Calculated surface energy and density of states near the Fermi level for films that contain titanium

The table below lists the surface energy and density of states near the Fermi level of 15 films that contain titanium. All values were calculated with PBEsol in GPAW.

| crystal | crystal structure | film | surface energy (J/m²) | DOS within 0.2 eV of the Fermi level (states/eV per atom) |
|---|---|---|---|---|
| TiNbCN(110) | P4/mmm | 6.5 Å | 1.59 | 0.40 |
| TiTa2VC4(010) | C2/m | 6.1 Å | 3.68 | 0.47 |
| ZrTiSi2(010) | Pmn2_1 | 20.1 Å | 2.69 | 0.48 |
| TiNbN2(001) | I4_1/amd | 6.4 Å | 1.49 | 0.50 |
| TiWAsP(010) | Imm2 | 9.9 Å | 2.37 | 0.51 |
| TiAl3(111) | Cu3Au type | 6.8 Å | 1.24 | 0.57 |
| TiNiSi2(001) | Pmmn | 9.7 Å | 1.37 | 0.67 |
| TiGa(110) | P4/mmm | 21.6 Å | 1.63 | 0.81 |
| Ti2Al3Co(110) | P4mm | 8.2 Å | 1.76 | 0.89 |
| Ti2SiGe(010) | C2/m | 5.5 Å | 1.81 | 0.93 |
| TiCoSi(10-10) | P-62m | 5.2 Å | 3.15 | 1.19 |
| Ti2C(11-20) | R-3m | 4.6 Å | 3.15 | 1.21 |
| Ti2N(110) | I4_1/amd | 4.4 Å | 2.99 | 1.25 |
| Ti2ZnAg(110) | P4/mmm | 4.0 Å | 1.72 | 1.26 |
| ZrTi(10-10) | P-3m1 | 7.9 Å | 1.88 | 1.49 |

Of the crystals listed, TiTa2VC4(010) has the highest surface energy, at 3.68 J/m², and TiAl3(111) has the lowest surface energy, at 1.24 J/m². Sorting the table by the density of states near the Fermi level leaves the surface energy without any clear pattern. A mean surface energy of 2.81 J/m² is found for the 3 crystals that contain carbon, against 2.01 J/m² for all other crystals in the table. A similar density of states near the Fermi level does not guarantee a similar surface energy. For Ti2N(110) and Ti2ZnAg(110) the density of states near the Fermi level is 1.25 states/eV per atom and 1.26 states/eV per atom, while the surface energy is 2.99 J/m² and 1.72 J/m².